This table contains calculated formation energy and band gap for 6 crystals that contain strontium. Method: PBEsol. Program: VASP 6.6.1. The mean atomic mass derives from the composition alone and was not part of the calculations.

| crystal | structure | formation energy (eV/atom) | mean atomic mass (u) | band gap (eV) |
|---|---|---|---|---|
| Sr2MgIn3Ag2 | I4mm | -0.2272 | 94.97 | 0.0 |
| BaSrHf2S6 | P-6m2 | -1.7767 | 77.43 | 0.0 |
| SrAlGaSe4 | P4/nbm | -1.1440 | 71.46 | 1.7 |
| Sr5CaNb2O8 | I4/mmm | -2.2845 | 49.50 | 0.0 |
| Sr2BBrN2 | R-3m | -1.4896 | 48.99 | 2.4 |
| SrCa2P2O8 | R-3m | -2.9833 | 27.52 | 5.4 |

SrCa2P2O8 has the lowest formation energy in the table, at -2.9833 eV/atom. The highest formation energy, -0.2272 eV/atom, is found for Sr2MgIn3Ag2. A higher formation energy mostly goes with a higher mean atomic mass in this set. An exception is SrAlGaSe4: its formation energy is higher than that of BaSrHf2S6 (-1.1440 eV/atom against -1.7767 eV/atom), but its mean atomic mass is lower (71.46 u against 77.43 u).

As a rule, PBEsol gives band gaps smaller than those measured.